Below you will find 9 crystals that contain antimony, together with their formation energy, density and volume per atom. These numbers were calculated using GPAW 26.7.0 and PBE. Unlike the other columns, the mean atomic mass is simply worked out from the formula of each crystal.

\begin{tabular}{lrrrrr}
\hline
crystal & structure & formation energy (eV/atom) & density (g/cm³) & volume per atom (Å³) & mean atomic mass (u) \\
\hline
SbAs & CsCl type & 0.33 & 7.1 & 22.977 & 98.3 \\
GeSb7 & R3m & 0.05 & 6.3 & 30.550 & 115.6 \\
Nb6AlSb & Pm-3 & -0.24 & 8.1 & 18.005 & 88.3 \\
Na4Ag2SbAs & Amm2 & -0.38 & 4.2 & 25.182 & 63.0 \\
Hf6FeSb2 & P-62m & -0.44 & 12.2 & 20.720 & 152.3 \\
YSb & rock salt & -1.19 & 5.9 & 29.700 & 105.3 \\
Zn3WPb3Sb2O14 & P321 & -1.41 & 6.6 & 15.979 & 63.9 \\
NaNbSb2O6 & P4mm & -1.66 & 5.1 & 14.974 & 45.5 \\
SrMnFeSbO6 & R3 & -1.69 & 5.7 & 12.123 & 41.6 \\
\hline
\end{tabular}

The highest density in this table is that of Hf6FeSb2, 12.2 g/cm³, while the lowest is that of Na4Ag2SbAs, 4.2 g/cm³. The density and the mean atomic mass tend to rise together in this table, although not without exception. Compare Nb6AlSb with GeSb7. Although Nb6AlSb has the higher density of the two (8.1 g/cm³ and 6.3 g/cm³), its mean atomic mass of 88.3 u is lower than the 115.6 u of GeSb7. Why is GeSb7 less dense than Nb6AlSb when its atoms are heavier? Its volume per atom is 30.550 Å³, against 18.005 Å³ for Nb6AlSb. Density is the mean atomic mass divided by the volume per atom, so the extra room more than makes up for the extra mass. Comparing Zn3WPb3Sb2O14 with YSb gives another counter-example. Of the two, Zn3WPb3Sb2O14 has the higher density, 6.6 g/cm³ rather than 5.9 g/cm³, and yet the mean atomic mass of Zn3WPb3Sb2O14, 63.9 u, is lower than the 105.3 u found for YSb. YSb has heavier atoms than Zn3WPb3Sb2O14, yet it is the less dense of the two. Its atoms take up more room, at 29.700 Å³ compared with 15.979 Å³, and since density is mean atomic mass over volume per atom, that is enough to account for it.